### Gap between filled and empty levels, maximum shift of a host atom, defect formation energy and outward shift of the neighbours across a set of point defects in crystals that contain lithium

For 7 point defects in crystals that contain lithium the table gives gap between filled and empty levels, maximum shift of a host atom, defect formation energy and outward shift of the neighbours. The numbers were calculated with PBEsol, run in the unnamed plane-wave code.

```
crystal     crystal structure                                      defect  gap between filled and empty levels (eV)  max. shift of a host atom (Å)  defect formation energy (eV)  mean outward shift of neighbours (Å)
Li6PBrO5                F-43m                Br vacancy, cell of 51 atoms                                     0.838                          0.005                           4.3                                  0.00
Li2S             antifluorite                 S vacancy, cell of 47 atoms                                     1.186                          0.007                           4.7                                  0.01
Cs2LiGaF6               P-3m1                Cs vacancy, cell of 29 atoms                                     0.000                          0.113                           7.0                                  0.06
NaLiTaNbO6                 R3                Li vacancy, cell of 39 atoms                                     0.000                          0.140                           5.5                                  0.09
Li3AsO4                Pmn2_1   O vacancy (site 1 of 3), cell of 31 atoms                                     3.428                          0.298                           3.3                                 -0.21
NaLiAsPN4                 I-4          P-on-Li antisite, cell of 32 atoms                                     1.459                          0.369                           5.1                                  0.08
LiTa2AgO6                  R3  Ta vacancy (site 1 of 2), cell of 39 atoms                                     0.000                          0.923                          12.8                                  0.16
```

A higher defect formation energy usually comes with a smaller gap between filled and empty levels here, with some exceptions. Compare the P-on-Li antisite in NaLiAsPN4 and the Br vacancy in Li6PBrO5. The defect formation energy of the P-on-Li antisite in NaLiAsPN4 is higher (5.1 eV against 4.3 eV), but its gap between filled and empty levels is larger (1.459 eV against 0.838 eV). Each defect is neutral, and the energies count atoms as exchanged with the pure elements.